Calculated surface energy and ionisation energy for films that contain phosphorus

Calculated values of surface energy and ionisation energy for 10 films that contain phosphorus follow. Method: PBEsol, program: unnamed code.

<table>
<tr><th>crystal</th><th>crystal structure</th><th>film</th><th>surface energy (J/m²)</th><th>ionisation energy (eV)</th></tr>
<tr><td>CsCd4P3(11-20)</td><td>R-3m</td><td>8.7 Å</td><td>0.4</td><td>4.074</td></tr>
<tr><td>GaIn2P3(11-20)</td><td>P3m1</td><td>10.1 Å</td><td>0.7</td><td>5.237</td></tr>
<tr><td>CaCdGeP2(11-20)</td><td>P6_3mc</td><td>4.0 Å</td><td>0.6</td><td>4.417</td></tr>
<tr><td>AlGaInSb2P(110)</td><td>C222_1</td><td>5.7 Å</td><td>0.6</td><td>4.425</td></tr>
<tr><td>Ga3Bi2P(100)</td><td>Imm2</td><td>8.5 Å</td><td>0.4</td><td>4.424</td></tr>
<tr><td>AsP(11-20)</td><td>R3m</td><td>12.7 Å</td><td>0.7</td><td>4.816</td></tr>
<tr><td>Ga2InAsP2(010)</td><td>Imm2</td><td>18.0 Å</td><td>0.8</td><td>5.007</td></tr>
<tr><td>Al2GaP3(11-20)</td><td>P3m1</td><td>5.8 Å</td><td>1.0</td><td>5.597</td></tr>
<tr><td>In6SbAs2P3(10-10)</td><td>P31m</td><td>12.8 Å</td><td>0.5</td><td>4.958</td></tr>
<tr><td>In5Sb2P3(100)</td><td>Imm2</td><td>4.3 Å</td><td>0.5</td><td>5.162</td></tr>
</table>

Al2GaP3(11-20) has the highest ionisation energy in the table, 5.597 eV, and CsCd4P3(11-20) the lowest, 4.074 eV. As a rule, the entries with higher ionisation energies also show higher surface energies. The trend breaks for In5Sb2P3(100) and AsP(11-20). Although the ionisation energy of In5Sb2P3(100) is higher, at 5.162 eV against 4.816 eV, its surface energy of 0.5 J/m² is lower than the 0.7 J/m² of AsP(11-20). Ga2InAsP2(010): ionisation energy 5.007 eV, surface energy 0.8 J/m². In6SbAs2P3(10-10): ionisation energy 4.958 eV, surface energy 0.5 J/m². Close in ionisation energy, far apart in surface energy.